### Elemental crystals: elastic constant C44, mean nearest-neighbour distance and elastic constant C12

For 12 elemental crystals, I calculated the elastic constant C44, mean nearest-neighbour distance and elastic constant C12 with r2SCAN, using the unnamed plane-wave code. The values are collected below.

<table>
<tr><th>crystal</th><th>C44 (GPa)</th><th>mean nearest-neighbour distance (Å)</th><th>C12 (GPa)</th></tr>
<tr><td>C (diamond)</td><td>587.06</td><td>1.54</td><td>120.28</td></tr>
<tr><td>Ru (bcc)</td><td>183.89</td><td>2.63</td><td>429.50</td></tr>
<tr><td>Tc (fcc)</td><td>180.71</td><td>2.72</td><td>249.89</td></tr>
<tr><td>Cr (bcc)</td><td>111.90</td><td>2.45</td><td>147.59</td></tr>
<tr><td>Ag (fcc)</td><td>45.16</td><td>2.90</td><td>92.82</td></tr>
<tr><td>Ge (P6_3/mmc)</td><td>44.64</td><td>2.45</td><td>37.45</td></tr>
<tr><td>Mg (I4/mmm)</td><td>35.07</td><td>3.09</td><td>42.71</td></tr>
<tr><td>Sn (R-3)</td><td>25.55</td><td>2.87</td><td>26.26</td></tr>
<tr><td>Te (P3_221)</td><td>23.12</td><td>2.83</td><td>5.32</td></tr>
<tr><td>Sn (fcc)</td><td>13.92</td><td>3.38</td><td>52.51</td></tr>
<tr><td>Li (bcc)</td><td>10.75</td><td>3.01</td><td>12.53</td></tr>
<tr><td>Na (I4/mmm)</td><td>5.56</td><td>3.66</td><td>8.23</td></tr>
</table>

The elastic constant C12 ranges from 5.32 GPa for Te to 429.50 GPa for Ru. As a rule, though not without exceptions, a higher elastic constant C12 goes together with a higher elastic constant C44 in this table. This does not hold for Tc and C. Although the elastic constant C12 of Tc is higher (249.89 GPa compared with 120.28 GPa), its elastic constant C44 is lower (180.71 GPa compared with 587.06 GPa).